This table covers 12 point defects in crystals that contain sulfur. Their change in volume per atom and distance to the site's neighbours were calculated with PET-OMat-S using UPET.

\begin{tabular}{lrrrr}
\hline
crystal & crystal structure & defect & change in volume (\%) & mean distance to neighbours (Å) \\
\hline
CuCSN & R3m & 12.5\% Co & 0.3 & 1.899 \\
Co3S4 & Fd-3m & Fe-doped, cell of 28 atoms & 0.2 & 2.262 \\
ZnAg2SnS4 & I-42m & Ge-doped, cell of 32 atoms & -1.6 & 2.286 \\
CuHgSBr & Pmma & 25\% Se & -0.7 & 2.473 \\
Nb3S4 & P6\_3/m & P-doped, cell of 28 atoms & -0.1 & 2.575 \\
Li2In2SeS3 & C2 & 16.7\% P & 1.2 & 2.580 \\
Cu2ZnSnS4 & I-4 & Sb-doped, −1.6\% biaxial strain in the (001) plane, cell of 32 atoms & 2.3 & 2.649 \\
MgS & rock salt & Sb-doped, cell of 54 atoms & 2.4 & 2.737 \\
AgBS2 & I-42d & 12.5\% Pb & 2.1 & 2.778 \\
WSBr & F-43m & 25\% Te & 1.5 & 2.843 \\
Li2NbAgS4 & P-42m & 25\% Br & 4.9 & 2.886 \\
PbS & rock salt & Sb-doped, cell of 32 atoms & 1.5 & 3.080 \\
\hline
\end{tabular}

Between CuCSN with 12.5% Co, at 1.899 Å, and Sb-doped PbS, at 3.080 Å, lie all other distances to the site's neighbours of the table. The distance to the site's neighbours and the change in volume per atom mostly rise together in this table.

Sb-doped PbS runs against this tendency: its distance to the site's neighbours of 3.080 Å is larger than that of Sb-doped MgS (2.737 Å), yet its change in volume per atom, 1.5 %, is smaller than the 2.4 % of Sb-doped MgS. In the comparison of CuHgSBr with 25% Se with CuCSN with 12.5% Co, too, the tendency does not hold. With 2.473 Å, CuHgSBr with 25% Se has the larger distance to the site's neighbours of the two (CuCSN with 12.5% Co: 1.899 Å), yet its change in volume per atom of −0.7 % is smaller than the 0.3 % found for CuCSN with 12.5% Co. A mean distance to the site's neighbours of 2.340 Å holds for the 3 crystals that contain copper. For the remaining crystals it is 2.670 Å. WSBr with 25% Te and Li2NbAgS4 with 25% Br have nearly the same distance to the site's neighbours, 2.843 Å and 2.886 Å, but clearly different changes in volume per atom, 1.5 % and 4.9 %.